Calculated lattice parameter a and lattice parameter b of crystals of space group P2_1/m that contain copper

The table below lists the lattice parameter a and lattice parameter b of 6 crystals of space group P2_1/m that contain copper, as calculated with SevenNet-0 in SevenNet.

```
crystal     a (Å)   b (Å)
HfTiCu3     6.434  3.3054
CuBiO2      6.140  3.6497
Mn2Cu2SbAs  6.282  3.9194
NiCu2Sn     4.636  4.3376
Cu2AgSn     4.946  4.5183
CuAg2Sn     4.894  4.6384
```

At 6.434 Å, the lattice parameter a of HfTiCu3 is the largest in this set. That of NiCu2Sn, at 4.636 Å, is the smallest. The lattice parameter b tends to decrease as the lattice parameter a increases. Crystals whose lattice parameter a is larger mostly show a smaller lattice parameter b. One exception is Mn2Cu2SbAs, compared with CuBiO2. Although the lattice parameter a of Mn2Cu2SbAs is larger (6.282 Å against 6.140 Å), its lattice parameter b (3.9194 Å) is larger than that of CuBiO2 (3.6497 Å). Averaged over the 3 crystals that contain tin, the lattice parameter a is 4.825 Å. For the others, the average is 6.285 Å.